The minimum direct gaps of crystals of space group Pmn2_1 that contain fluorine, calculated

The table gives minimum direct gaps for 8 crystals of space group Pmn2_1 that contain fluorine, calculated with HSE06@PBE in GPAW. The structures had been relaxed beforehand with rev-vdW-DF2. The mean atomic mass comes from the formula, not from the calculations.

| crystal | mean atomic mass (u) | minimum direct gap (eV) |
|---|---|---|
| SiSnS2F2 | 41.5 | 2.55 |
| SrSiS2F2 | 36.3 | 3.87 |
| SiSnTe2F2 | 73.3 | 1.09 |
| SiSnSe2F2 | 57.1 | 2.15 |
| MgGeF4 | 28.8 | 5.63 |
| MgSnF4 | 36.5 | 4.93 |
| MgPbF4 | 51.2 | 5.98 |
| Sn2PF | 71.8 | 1.32 |

A higher mean atomic mass tends to go with a smaller minimum direct gap, though not in every case. MgPbF4 goes against this. Its mean atomic mass is higher than that of SrSiS2F2 (51.2 u against 36.3 u), yet its minimum direct gap is larger (5.98 eV against 3.87 eV).